**Computed values for crystals of three elements: minimum direct gaps**

Calculated with HSE06+D4 in the unnamed plane-wave code, the minimum direct gaps of 15 crystals of three elements are set out below. Before these calculations, the crystal structures were relaxed with PBEsol. The column of mean atomic mass follows directly from each formula rather than from the calculations.

```
crystal    structure  minimum direct gap (eV)  mean atomic mass (u)
HgCdTe2         P3m1                     0.66                 142.1
Ga3In4As7        R3m                     0.48                  85.2
Ga7SbAs6         R3m                     0.46                  75.7
In2CS           P3m1                     0.47                  68.4
Ga3As2P         Imm2                     1.85                  65.0
Ga4SbP3          R3m                     0.50                  61.7
Zn2BrCl3       P-6m2                     2.32                  52.8
ZnGa2S4        I-42m                     3.16                  47.6
GaInO3            Cm                     3.17                  46.5
GaAlP2          P3m1                     2.48                  39.7
KCuO          I4/mmm                     2.94                  39.5
Al2Ga3N5         R3m                     3.61                  33.3
Al2SiO5          P-1                     7.71                  20.3
Al2SiO5         Cmcm                     7.56                  20.3
MgSiN2        Pna2_1                     5.94                  20.1
```

The values of minimum direct gap span the interval between Ga7SbAs6, with 0.46 eV, and Al2SiO5 (P-1), with 7.71 eV. Where the minimum direct gap is larger, the mean atomic mass is generally lower. HgCdTe2 is an exception: its minimum direct gap is larger than that of In2CS (0.66 eV against 0.47 eV), yet its mean atomic mass is higher (142.1 u against 68.4 u). Taking the 3 crystals that contain silicon separately gives a mean minimum direct gap of 7.07 eV, while the remaining crystals average 1.84 eV.